**Listing of mean nearest-neighbour distance, band gap and maximum zone-centre phonon frequency without LO shift for crystals that contain scandium**

The table lists mean nearest-neighbour distance, band gap and maximum zone-centre phonon frequency without LO shift for 14 crystals that contain scandium, calculated with r2SCAN in the unnamed plane-wave code.

```
crystal     structure  mean nearest-neighbour distance (Å)  band gap (eV)  max. phonon at Γ, no LO shift (cm⁻¹)
Sc2GaInO6          R3                               2.0213            4.0                                649.74
Sc2O3            C2/m                               2.0315            4.4                                676.92
ScAuO2       P6_3/mmc                               2.0626            2.2                                694.68
Sc2O3           P-3m1                               2.0997            3.9                                560.84
ScIn3O6            R3                               2.1043            2.8                                621.72
Sr2ScNbO6      P4/mmm                               2.1328            1.2                                794.31
LuScF6           P2/m                               2.1385            5.4                                518.43
ScRh3C          Pm-3m                               2.2032            0.0                                392.38
Sc2InN3          C2/c                               2.2355            1.8                                617.31
Sc2GaIn2N5        R3m                               2.2361            2.2                                644.45
Sc3InN4        I4/mmm                               2.2416            1.0                                531.95
LiSc2Ru       Heusler                               2.8234            0.0                                391.77
ScAl        CsCl type                               2.9181            0.0                                294.22
NaSc2HgTe4     P4/mmm                               3.0031            0.0                                215.33
```

As a rule, where the mean nearest-neighbour distance is larger, the maximum zone-centre phonon frequency without LO shift is lower. Not every pair follows the rule. The mean nearest-neighbour distance of Sr2ScNbO6 is larger than that of Sc2GaInO6, 2.1328 Å against 2.0213 Å, yet its maximum zone-centre phonon frequency without LO shift, 794.31 cm⁻¹, is higher than that of Sc2GaInO6, 649.74 cm⁻¹. The 6 crystals that contain oxygen have a mean maximum zone-centre phonon frequency without LO shift of 666.37 cm⁻¹, the rest 450.73 cm⁻¹. At the top in maximum zone-centre phonon frequency without LO shift stands Sr2ScNbO6 with 794.31 cm⁻¹, at the bottom NaSc2HgTe4 with 215.33 cm⁻¹. Compare ScRh3C and Sc2GaIn2N5. Their mean nearest-neighbour distances nearly match at 2.2032 Å and 2.2361 Å, while their maximum zone-centre phonon frequencies without LO shift stand clearly apart at 392.38 cm⁻¹ and 644.45 cm⁻¹.